11 point defects in crystals that contain cadmium, each with its distance to the site's neighbours and change in volume per atom. The numbers come from my PBE+D3 calculations in CP2K.

| crystal | crystal structure | defect | mean distance to neighbours (Å) | change in volume (%) |
|---|---|---|---|---|
| Cd2SeS | R-3m | As-doped, cell of 28 atoms | 2.7822 | 0.648 |
| Cd2PCl | R3m | S-doped, +2.4% biaxial strain in the (0001) plane, cell of 28 atoms | 2.5938 | -0.134 |
| BaCd2As2 | P-3m1 | 25% Al | 2.6880 | -1.619 |
| CdHgTeSe | R3m | Ga-doped, cell of 28 atoms | 2.6112 | -0.420 |
| CdTe | zinc blende | As-doped, cell of 32 atoms | 2.5969 | -1.528 |
| Cd2HgTe2Se | P3m1 | 25% As | 2.6309 | -4.128 |
| Cd3Hg2Te5 | I-4m2 | 10% As | 2.6028 | -2.503 |
| HgCdTe2 | R3m | In-doped, cell of 28 atoms | 2.8727 | 0.801 |
| CdHgI4 | P-4m2 | 25% Te | 2.8385 | -4.700 |
| Cd5HgTe3S3 | P3m1 | P-doped, cell of 36 atoms | 2.4992 | -2.076 |
| CdSn5O6 | Pmm2 | Bi-doped, cell of 24 atoms | 2.2760 | -1.055 |

In-doped HgCdTe2 has the largest distance to the site's neighbours in the table, 2.8727 Å. Bi-doped CdSn5O6 has the smallest, 2.2760 Å. There is no obvious link between the change in volume per atom and the distance to the site's neighbours in these data.